**Computed density and formation energy for crystals that contain oxygen**

For 10 crystals that contain oxygen, the density and formation energy were calculated with PBE in VASP. The results are given in the following table. Unlike the other columns, the mean atomic mass derives from the chemical formula alone.

\begin{tabular}{lrrrr}
\hline
crystal & structure & mean atomic mass (u) & density (g/cm³) & formation energy (eV/atom) \\
\hline
LaGdO3 & P3m1 & 69 & 7.349 & -3.4358 \\
Ce2LuYO6 & Pm & 64 & 7.302 & -3.4140 \\
HfSiO4 & P2\_1 & 45 & 3.515 & -3.0461 \\
HfTiNb2O8 & C222 & 45 & 5.652 & -2.9000 \\
Zr2SiGeO8 & Cmm2 & 34 & 5.213 & -2.6426 \\
Ti2VWO8 & Pmmm & 38 & 5.869 & -2.5459 \\
Ti2BiSbO6 & Cm & 52 & 6.176 & -2.0107 \\
SrSn2PbO6 & Amm2 & 63 & 7.449 & -1.7954 \\
In2Cd2O5 & P6\_3/mmc & 59 & 6.428 & -1.2820 \\
NaRu2BiO6 & Cmm2 & 53 & 7.056 & -1.0646 \\
\hline
\end{tabular}

The density ranges from 3.515 g/cm³ for HfSiO4 to 7.449 g/cm³ for SrSn2PbO6. As a rule, though not without exceptions, the crystals with the higher mean atomic mass are also those with the higher density.

This does not hold for HfSiO4 and Ti2VWO8. The mean atomic mass is 45 u for HfSiO4 and 38 u for Ti2VWO8, whereas the density is 3.515 g/cm³ for HfSiO4 and 5.869 g/cm³ for Ti2VWO8, so that the density of HfSiO4 is lower. Density is mean atomic mass over volume per atom, so HfSiO4 can be less dense than Ti2VWO8 while having heavier atoms. Its volume per atom of 21.305 Å³, against 10.811 Å³ for Ti2VWO8, explains the difference.